For 9 crystals that contain sulfur we calculated the maximum zone-centre phonon frequency without LO shift and elastic constant C33 with PET-OMat-S, using UPET 0.3.1, and the results are collected in the following table.

| crystal | structure | max. phonon at Γ, no LO shift (cm⁻¹) | C33 (GPa) |
|---|---|---|---|
| TiWCS | P-6m2 | 666 | 354.88 |
| V3S2 | R32 | 412 | 252.88 |
| FeNi3S8 | R-3 | 409 | 202.20 |
| Hf3As2S3 | P-62m | 379 | 142.23 |
| Cd4HgS5 | R3m | 280 | 86.78 |
| Zn4CdSe3S2 | I-4m2 | 297 | 80.38 |
| Cd6TeSeS4 | P3m1 | 275 | 79.06 |
| InCd2CuS4 | I-42m | 290 | 76.33 |
| Zr2InS3 | P-3m1 | 364 | 38.11 |

Of the crystals in the table, TiWCS has the highest elastic constant C33, at 354.88 GPa, and Zr2InS3 has the lowest elastic constant C33, at 38.11 GPa. The elastic constant C33 and the maximum zone-centre phonon frequency without LO shift mostly rise together here. Not every pair fits. Cd4HgS5 has an elastic constant C33 of 86.78 GPa and Zr2InS3 one of 38.11 GPa, so the elastic constant C33 of Cd4HgS5 is higher, but the maximum zone-centre phonon frequency without LO shift of Cd4HgS5 is lower: 280 cm⁻¹, compared with 364 cm⁻¹ for Zr2InS3. Averaged over the 4 crystals that contain cadmium, the elastic constant C33 is 80.64 GPa. For the rest it is 198.06 GPa.